Crystals that contain tungsten: mean nearest-neighbour distance, shear modulus and minimum optical phonon frequency

These are calculated values, not measured ones: mean nearest-neighbour distance, shear modulus and minimum optical phonon frequency for 11 crystals that contain tungsten, computed with SevenNet-0+D3(BJ) using SevenNet.

| crystal | mean nearest-neighbour distance (Å) | shear modulus (GPa) | min. optical phonon at Γ (cm⁻¹) |
|---|---|---|---|
| W4Te3Se5 (Cm) | 2.578 | 15.97 | 14 |
| W4Te3Se5 (P3m1) | 2.603 | 17.73 | 10 |
| WMo3S8 (Pmm2) | 2.404 | 32.98 | 30 |
| WSiGe2O8 (C2/m) | 1.856 | 106.45 | 129 |
| WMoTe2Se2 (P-6m2) | 2.633 | 18.55 | 18 |
| AlGaWO6 (P-42_1m) | 1.920 | 95.33 | 87 |
| WMo3Se2S6 (Imm2) | 2.426 | 26.73 | 25 |
| W4Te3S5 (Pm) | 2.486 | 15.09 | 13 |
| Cu2WP2Cl2 (Fmm2) | 2.278 | 13.83 | 49 |
| WMoTe4 (Cm) | 2.716 | 17.47 | 46 |
| W2MoSe3S3 (Cm) | 2.442 | 22.68 | 61 |

WSiGe2O8 sits at the low end with a mean nearest-neighbour distance of 1.856 Å, and WMoTe4 at the high end with 2.716 Å. The mean nearest-neighbour distance and the minimum optical phonon frequency tend to move in opposite directions in this table. An exception to this is WMoTe4 compared with W4Te3S5. Its mean nearest-neighbour distance is larger (2.716 Å against 2.486 Å), and still its minimum optical phonon frequency (46 cm⁻¹) is higher than that of W4Te3S5 (13 cm⁻¹).